# Fermi velocity and density of states near the Fermi level for a set of crystals that contain germanium

For 11 crystals that contain germanium, Fermi velocity and density of states near the Fermi level were calculated with LDA using SIESTA. The results are given below. All structures were first relaxed with r2SCAN and then used as input.

| crystal | structure | mean Fermi velocity (×10⁵ m/s) | DOS within 0.2 eV of the Fermi level (states/eV per atom) |
|---|---|---|---|
| MnCoIrGe | F-43m | 5.031 | 0.313 |
| SiGeSn2 | R3m | 5.021 | 0.177 |
| IrRuSiGe | P4mm | 4.987 | 0.475 |
| MnCoRhGe | F-43m | 4.846 | 0.356 |
| WGe2 | I4/mmm | 4.629 | 0.292 |
| YGe | Cmcm | 4.439 | 0.522 |
| MoGe2 | I4/mmm | 3.909 | 0.258 |
| VIrRuGe | P4mm | 3.736 | 0.855 |
| CoNiSiGe | Pmm2 | 3.252 | 0.509 |
| MnCoAuGe | F-43m | 2.939 | 0.957 |
| MnCoPtGe | F-43m | 2.560 | 1.026 |

Density of states near the Fermi level and Fermi velocity tend to move in opposite directions here. Crystals with a higher density of states near the Fermi level mostly show a lower Fermi velocity. The tendency does not hold for IrRuSiGe compared with MoGe2. With density of states near the Fermi level values of 0.475 states/eV per atom and 0.258 states/eV per atom, their Fermi velocities are 4.987 ×10⁵ m/s and 3.909 ×10⁵ m/s, so the Fermi velocity of IrRuSiGe is higher. Of all entries, MnCoIrGe shows the highest Fermi velocity (5.031 ×10⁵ m/s) and MnCoPtGe the lowest (2.560 ×10⁵ m/s).